This table collects calculated band gap and effective electron mass for 10 crystals that contain zirconium. The method throughout is TPSS, and the program is Quantum ESPRESSO. The crystal structures were relaxed beforehand with r2SCAN, a different method from the one used for the values here. The mean atomic mass is given from the formula of each crystal. No calculation of the structure enters it.

```json
[
  {"crystal": "ZrSiC2 (P6_3mc)", "mean atomic mass (u)": 35.83, "band gap (eV)": 0.7, "electron mass (mₑ)": 0.23},
  {"crystal": "SrZrAl2O6 (P4/mmm)", "mean atomic mass (u)": 32.88, "band gap (eV)": 1.9, "electron mass (mₑ)": 0.60},
  {"crystal": "Ba2ZrTiO6 (Fm-3m)", "mean atomic mass (u)": 50.97, "band gap (eV)": 2.6, "electron mass (mₑ)": 0.62},
  {"crystal": "Ba2ZrTiO6 (P4/mmm)", "mean atomic mass (u)": 50.97, "band gap (eV)": 2.5, "electron mass (mₑ)": 0.62},
  {"crystal": "ZrO2 (fluorite)", "mean atomic mass (u)": 41.07, "band gap (eV)": 3.5, "electron mass (mₑ)": 0.81},
  {"crystal": "ZrTi3O8 (P-4m2)", "mean atomic mass (u)": 30.23, "band gap (eV)": 2.6, "electron mass (mₑ)": 0.87},
  {"crystal": "ZrTi3O8 (Pmmm)", "mean atomic mass (u)": 30.23, "band gap (eV)": 2.0, "electron mass (mₑ)": 0.97},
  {"crystal": "ZrHf3O8 (P-4m2)", "mean atomic mass (u)": 62.89, "band gap (eV)": 4.6, "electron mass (mₑ)": 1.02},
  {"crystal": "ZrHfO4 (P2_1)", "mean atomic mass (u)": 55.62, "band gap (eV)": 3.9, "electron mass (mₑ)": 1.40},
  {"crystal": "Zr3HfO8 (P1)", "mean atomic mass (u)": 48.35, "band gap (eV)": 3.9, "electron mass (mₑ)": 1.47}
]
```

The largest band gap in the table belongs to ZrHf3O8 (4.6 eV). The smallest band gap belongs to ZrSiC2 (0.7 eV). The band gap and the effective electron mass tend to go together here. Where the band gap is larger, the effective electron mass is mostly larger as well. Ba2ZrTiO6 (Fm-3m) and ZrTi3O8 (Pmmm) show an exception. The band gap is larger for Ba2ZrTiO6 (Fm-3m) (2.6 eV, against 2.0 eV for ZrTi3O8 (Pmmm)), yet the effective electron mass of Ba2ZrTiO6 (Fm-3m) is smaller: 0.62 mₑ against 0.97 mₑ. A mean band gap of 4.1 eV is found for the 3 crystals that contain hafnium, against 2.3 eV for all other crystals in the table.